### A table of crystals of space group Fd-3m with their density and mean nearest-neighbour distance

We calculated the density and mean nearest-neighbour distance of 10 crystals of space group Fd-3m with PET-OMat-S in UPET, and the table collects the results.

| crystal | density (g/cm³) | mean nearest-neighbour distance (Å) |
|---|---|---|
| ZnCd | 7.57 | 2.9371 |
| AuPd | 15.07 | 2.7898 |
| ZnAg | 8.77 | 2.7727 |
| Ir | 20.42 | 2.6965 |
| Cu | 8.44 | 2.5034 |
| In3O4 | 6.57 | 2.2222 |
| Y2Hf2O7 | 7.42 | 2.1280 |
| Gd2Mo2O7 | 7.15 | 2.1186 |
| RbMo2O6 | 4.44 | 2.0881 |
| RbOs2O6 | 6.93 | 2.0695 |

The largest mean nearest-neighbour distance belongs to ZnCd, at 2.9371 Å. The smallest belongs to RbOs2O6, at 2.0695 Å. Comparing any two crystals, the one with the higher density usually has the larger mean nearest-neighbour distance too. The tendency does not hold for Ir and ZnCd. Although Ir has the higher density, 20.42 g/cm³ compared with 7.57 g/cm³, its mean nearest-neighbour distance of 2.6965 Å is smaller than the 2.9371 Å of ZnCd.